### Table of band gap, density and mean nearest-neighbour distance for crystals of space group C2/m

This table gives band gap, density and mean nearest-neighbour distance for 14 crystals of space group C2/m. None of these values are measured. They come from rev-vdW-DF2 calculations carried out in Quantum ESPRESSO. Unlike the other columns, the mean atomic mass follows from the chemical formula and needs no calculation.

```
crystal,mean atomic mass (u),band gap (eV),density (g/cm³),mean nearest-neighbour distance (Å)
Zr3HfS8,59.1,0.74,4.4,2.56
Zr2Hf3S10,69.2,0.84,5.1,2.55
AlPN2,21.5,1.25,2.9,1.72
GaTe,98.7,0.64,5.4,2.57
PtSnS4,73.7,0.68,5.8,2.44
PdAs6H12O4,27.5,1.21,3.1,1.47
ReWS4,83.0,0.00,7.8,2.40
AlB2N3,15.1,2.89,2.4,1.49
InSe,96.9,0.68,6.0,2.70
PdGeTe3,112.4,0.00,6.2,2.63
ScB3N4,16.7,0.00,3.2,1.53
Bi2TeSeS,131.3,0.20,7.3,2.93
SnBiSbTe4,137.1,0.18,6.8,3.08
NbTe2,116.0,0.00,7.3,2.76
```

The mean atomic mass and the mean nearest-neighbour distance tend to go together in this table: a higher mean atomic mass usually comes with a larger mean nearest-neighbour distance. The trend does not hold for ReWS4 and Zr3HfS8. The mean atomic mass is 83.0 u for ReWS4 and 59.1 u for Zr3HfS8, while the mean nearest-neighbour distance is 2.40 Å and 2.56 Å respectively, so the mean nearest-neighbour distance of ReWS4 is smaller. Looking at the mean nearest-neighbour distance column, the largest value is 3.08 Å for SnBiSbTe4 and the smallest is 1.47 Å for PdAs6H12O4.

Keep in mind that these calculations say nothing about whether each crystal can be made. Some of them are known only from calculations.